The table lists the outward shift of the neighbours, defect formation energy and maximum shift of a host atom of 9 point defects in crystals that contain tin, calculated with PBE+D3(BJ) in the unnamed plane-wave code.

| crystal | crystal structure | defect | mean outward shift of neighbours (Å) | defect formation energy (eV) | max. shift of a host atom (Å) |
|---|---|---|---|---|---|
| TaSnS4 | P2/m | Ta-on-Sn antisite, cell of 24 atoms | -0.14 | -1.651 | 0.176 |
| HfSn2SeS5 | P3m1 | S-on-Se antisite, cell of 36 atoms | -0.02 | -0.364 | 0.028 |
| Pt2SnSe6 | R-3 | Sn-on-Se antisite, cell of 36 atoms | 0.02 | 0.495 | 0.153 |
| Zr2TiSnN4Cl4 | Fmm2 | Ti-on-Zr antisite, cell of 36 atoms | -0.05 | 0.772 | 0.188 |
| PtSnSe2S2 | Pm | Se vacancy (next to 1 Pt and 2 Sn), cell of 23 atoms | 0.04 | 1.415 | 0.821 |
| PtSnSe3S | P3m1 | S vacancy, cell of 23 atoms | -0.01 | 1.727 | 0.718 |
| TiSn3Se4S4 | P3m1 | Se vacancy (site 3 of 4), cell of 47 atoms | 0.26 | 2.038 | 0.284 |
| TiSnSeS3 | P3m1 | S vacancy (site 2 of 3), +1.6% biaxial strain in the (0001) plane, cell of 23 atoms | 0.30 | 2.814 | 0.306 |
| TaSnSe4 | P2/m | Ta vacancy, cell of 23 atoms | 0.17 | 3.693 | 0.709 |

Crystals with a larger outward shift of the neighbours mostly have a higher defect formation energy as well. The trend fails for the S-on-Se antisite in HfSn2SeS5 against the Ti-on-Zr antisite in Zr2TiSnN4Cl4. With the larger outward shift of the neighbours (-0.02 Å against -0.05 Å), the S-on-Se antisite in HfSn2SeS5 has the lower defect formation energy (-0.364 eV against 0.772 eV). The 3 crystals that contain titanium have a mean outward shift of the neighbours of 0.17 Å, the others one of 0.01 Å. The outward shift of the neighbours is largest for the S vacancy in TiSnSeS3, at 0.30 Å, and smallest for the Ta-on-Sn antisite in TaSnS4, at -0.14 Å. Defect energies are for neutral defects, with atoms exchanged with the pure elements.